## Crystals of space group Cmm2: product of resistivity and mean free path and lattice parameter c

For 7 crystals of space group Cmm2, the table gives product of resistivity and mean free path and lattice parameter c. The values come from r2SCAN calculations that I run in the unnamed plane-wave code.

\begin{tabular}{lrr}
\hline
crystal & resistivity × mean free path (×10⁻¹⁶ Ω m²) & c (Å) \\
\hline
TiVSiGe & 10.3 & 7.4261 \\
HfTiSiGe & 15.0 & 7.4986 \\
TiNbSiGe & 13.1 & 7.5492 \\
TaWMo2 & 9.5 & 8.9760 \\
TaNbMo2 & 7.3 & 9.0150 \\
TiTaW2 & 6.8 & 9.0802 \\
TaNbW2 & 7.3 & 9.0998 \\
\hline
\end{tabular}

The product of resistivity and mean free path and the lattice parameter c mostly run against each other. A larger product of resistivity and mean free path usually comes with a smaller lattice parameter c. HfTiSiGe and TiVSiGe go against this: HfTiSiGe has the larger product of resistivity and mean free path (15.0 ×10⁻¹⁶ Ω m² against 10.3 ×10⁻¹⁶ Ω m²), yet its lattice parameter c is larger, 7.4986 Å against 7.4261 Å. The product of resistivity and mean free path is largest for HfTiSiGe, at 15.0 ×10⁻¹⁶ Ω m², and smallest for TiTaW2, at 6.8 ×10⁻¹⁶ Ω m². The mean product of resistivity and mean free path is 12.8 ×10⁻¹⁶ Ω m² among the crystals that contain germanium (there are 3) and 7.7 ×10⁻¹⁶ Ω m² among the others.